The following table gives calculated values for the density of states near the Fermi level and mean nearest-neighbour distance of 14 films that contain niobium. All values come from PBEsol calculations performed in the unnamed code.

| crystal | crystal structure | film | DOS within 0.2 eV of the Fermi level (states/eV per atom) | mean nearest-neighbour distance (Å) |
|---|---|---|---|---|
| Nb2Mo3(001) | C2/m | 13.7 Å | 0.783 | 2.65 |
| ZrTiNbN3(11-20) | P3m1 | 9.3 Å | 0.448 | 2.08 |
| TiNbB2(010) | Amm2 | 4.9 Å | 0.971 | 2.03 |
| Nb3V2Rh5(101) | – | 11 Å, V at the surface | 1.014 | 2.61 |
| TaNbAl6(010) | C2/m | 5.7 Å | 0.690 | 2.69 |
| HfTaNbC3(110) | I4mm | 9.0 Å | 0.236 | 2.15 |
| NbAl2Ni(100) | I-4m2 | 5.7 Å | 0.732 | 2.59 |
| NbWMo(001) | – | 10 Å, Mo at the surface | 1.558 | 2.70 |
| NbPt8(001) | I4/mmm | 5.9 Å | 0.968 | 2.70 |
| Nb8In(100) | I4/mmm | 14.7 Å | 1.132 | 2.77 |
| Nb8Ru(101) | – | 9 Å, Nb at the surface | 1.022 | 2.64 |
| NbVC2(11-20) | P-6m2 | 8.8 Å | 0.648 | 2.03 |
| Ta3NbW(100) | – | 7 Å, Nb at the surface | 1.030 | 2.69 |
| NbSiAs(100) | P4/nmm | 8.7 Å | 0.493 | 2.56 |

TaNbAl6(010) and NbWMo(001) have nearly the same mean nearest-neighbour distance, 2.69 Å and 2.70 Å, yet their densities of states near the Fermi level differ clearly, at 0.690 states/eV per atom and 1.558 states/eV per atom. As a rule, those crystals whose mean nearest-neighbour distance is larger also have a density of states near the Fermi level that is higher. Not every pair follows the trend. TaNbAl6(010), whose mean nearest-neighbour distance is larger than that of TiNbB2(010) (2.69 Å versus 2.03 Å), has a density of states near the Fermi level of 0.690 states/eV per atom, which is lower than the 0.971 states/eV per atom found for TiNbB2(010).